The table below lists the density, band gap, minimum optical phonon frequency and maximum zone-centre phonon frequency without LO shift of 6 crystals of space group C2/m, all calculated with PBEsol in VASP.

| crystal | density (g/cm³) | band gap (eV) | min. optical phonon at Γ (cm⁻¹) | max. phonon at Γ, no LO shift (cm⁻¹) |
|---|---|---|---|---|
| VWSi4 | 7.4 | 0.000 | 200 | 429.94 |
| LiBiO3 | 6.4 | 1.103 | 79 | 560.99 |
| Sc2Se3 | 4.6 | 0.632 | 58 | 299.56 |
| K2BiSbS4 | 4.3 | 0.965 | 32 | 253.01 |
| Ca2Nb2O7 | 3.6 | 4.043 | 77 | 867.97 |
| Li2CO3 | 2.3 | 4.412 | -126 | 1469.17 |

The band gap ranged from 0.000 eV for VWSi4 to 4.412 eV for Li2CO3, so these two crystals had the smallest and the largest band gap in the set. The density and the band gap mostly ran in opposite directions: crystals with a higher density generally showed a smaller band gap. The tendency did not hold for LiBiO3 and Sc2Se3. Although the density of LiBiO3 was higher (6.4 g/cm³, compared with 4.6 g/cm³), its band gap came out larger (1.103 eV, compared with 0.632 eV). Splitting the table gave a mean band gap of 3.186 eV for the 3 crystals that contain oxygen and of 0.532 eV for the rest.

A negative number in the phonon table denoted an imaginary frequency. We read each such case as a sign that the structure was unstable in this form.